Listed below are 15 crystals that contain silicon together with their band gaps. These values were obtained from G0W0@PBE calculations in VASP. The crystal structures used here had previously been relaxed with PBEsol. The mean atomic mass is included for reference. It is determined by the formula, not by the calculations.

| crystal | structure | mean atomic mass (u) | band gap (eV) |
|---|---|---|---|
| HfCd2SiO6 | Cm | 53 | 3.279 |
| ZrHf2SiO8 | Pmm2 | 50 | 3.106 |
| Si3SnC4 | P-43m | 31 | 2.457 |
| SiGeO4 | P2_12_12 | 27 | 5.739 |
| ZnSiN2 | R-3m | 30 | 3.408 |
| SiGe2SnO8 | P2 | 35 | 4.156 |
| In2Si2O7 | C2/m | 36 | 4.979 |
| SiS2 | I-42d | 31 | 4.266 |
| Si5Ge3 | P-43m | 45 | 0.908 |
| Si3Ge | Pm | 39 | 0.980 |
| Si3SnO8 | Cmmm | 28 | 5.768 |
| ScInSi2O7 | C2 | 30 | 5.782 |
| Ti4Ni4SiGe3 | P-43m | 56 | 1.018 |
| ZrSiO4 | I-4m2 | 31 | 5.401 |
| Zr3SiO8 | R-3m | 36 | 4.124 |

A tendency is apparent: where the mean atomic mass is higher, the band gap is usually smaller. This does not hold for In2Si2O7 and ZnSiN2. The mean atomic mass is 36 u for In2Si2O7 and 30 u for ZnSiN2, whereas the band gap is 4.979 eV for In2Si2O7 and 3.408 eV for ZnSiN2, so that the band gap of In2Si2O7 is larger. For the 9 crystals in the table that contain oxygen, the mean band gap amounts to 4.704 eV. The remaining crystals average 2.173 eV.